Calculated volume per atom, density and density of states near the Fermi level for crystals of two elements

We calculated the volume per atom, density and density of states near the Fermi level of 16 crystals of two elements with PBEsol, using Quantum ESPRESSO. The table collects the results. Unlike the other columns, the mean atomic mass is taken from the formula alone.

```
crystal   structure  volume per atom (Å³)  mean atomic mass (u)  density (g/cm³)  DOS within 0.2 eV of the Fermi level (states/eV per atom)
CrC       rock salt                  8.15                 32.00             6.52                                                      1.083
RhRu5         P-6m2                 13.34                101.38            12.62                                                      0.874
SnC       rock salt                 13.36                 65.36             8.13                                                      0.422
RhRu3         P-6m2                 13.37                101.53            12.61                                                      0.813
V3Pd     Cu3Au type                 13.48                 64.81             7.98                                                      1.610
TiSi2          Fddd                 13.79                 34.68             4.18                                                      0.363
MoP        P6_3/mmc                 14.12                 63.46             7.47                                                      0.430
RuRe3          Imm2                 14.22                164.93            19.25                                                      0.706
TaGa3    Cu3Au type                 15.67                 97.53            10.33                                                      0.636
TiAl           Pmmm                 16.30                 37.42             3.81                                                      0.958
CoSb         P6/mmm                 16.46                 90.35             9.12                                                      0.779
TiSe      NiAs type                 16.48                 63.42             6.39                                                      0.558
ZrAl        WC type                 19.43                 59.10             5.05                                                      1.108
CrSb2          Pnnm                 21.40                 98.51             7.64                                                      0.564
Pd2Pb3        P-3m1                 23.07                166.89            12.01                                                      0.442
La3Mg    Cu3Au type                 31.83                110.26             5.75                                                      1.282
```

Crystals with a higher density mostly have a higher mean atomic mass too. La3Mg and SnC are one counterexample. The density of SnC (8.13 g/cm³) is higher than that of La3Mg (5.75 g/cm³), but the mean atomic mass of SnC (65.36 u) is lower than that of La3Mg (110.26 u). Why is La3Mg less dense than SnC when its atoms are heavier? Density is mean atomic mass divided by volume per atom, and the volume per atom of La3Mg is 31.83 Å³, against 13.36 Å³ for SnC. That larger volume decides it. The density ranges from 3.81 g/cm³ for TiAl up to 19.25 g/cm³ for RuRe3.